Point defects in crystals that contain antimony: outward shift of the neighbours, maximum shift of a host atom and defect formation energy

For 12 point defects in crystals that contain antimony, outward shift of the neighbours, maximum shift of a host atom and defect formation energy were calculated with r2SCAN using the unnamed code. The results are given below.

```
crystal      crystal structure                                             defect  mean outward shift of neighbours (Å)  max. shift of a host atom (Å)  defect formation energy (eV)
NbSbO4                  Pna2_1                       Sb vacancy, cell of 47 atoms                                  0.22                            1.0                           5.6
Ga4SbAsP2                  I-4                       As vacancy, cell of 39 atoms                                 −0.18                            0.7                           3.8
InSbSe3                      –                In vacancy, sheet, cell of 34 atoms                                 −0.10                            0.5                           4.0
InBiSbAs                   R3m                As-on-Bi antisite, cell of 28 atoms                                 −0.18                            0.3                          −0.2
ScSbTe2Se                    –         Se-on-Sb antisite, sheet, cell of 35 atoms                                  0.26                            0.3                           1.7
Cu3SbTe4                 I-42m                Cu-on-Sb antisite, cell of 40 atoms                                 −0.26                            0.3                           0.2
Tl3SbS3                    R3m                       Tl vacancy, cell of 27 atoms                                  0.13                            0.2                           1.8
SrSb2O6                  P-31m                        O vacancy, cell of 26 atoms                                 −0.07                            0.2                           4.0
AlGa3In3Sb7                R3m  In-on-Ga antisite (site 2 of 3), cell of 42 atoms                                  0.13                            0.2                          −0.1
In4SbAs2P                 P3m1  Sb-on-As antisite (site 1 of 2), cell of 32 atoms                                  0.11                            0.1                           0.5
Zr3Ni3Sb4                I-43d                       Ni vacancy, cell of 39 atoms                                 −0.05                            0.1                           1.2
La4BiSb3                 Pm-3m        La vacancy (next to 6 Sb), cell of 31 atoms                                  0.05                            0.1                           6.1
```

Within this set, outward shift of the neighbours does not follow defect formation energy in any clear way. The La vacancy in La4BiSb3 has the highest defect formation energy, at 6.1 eV. The As-on-Bi antisite in InBiSbAs has the lowest, at −0.2 eV.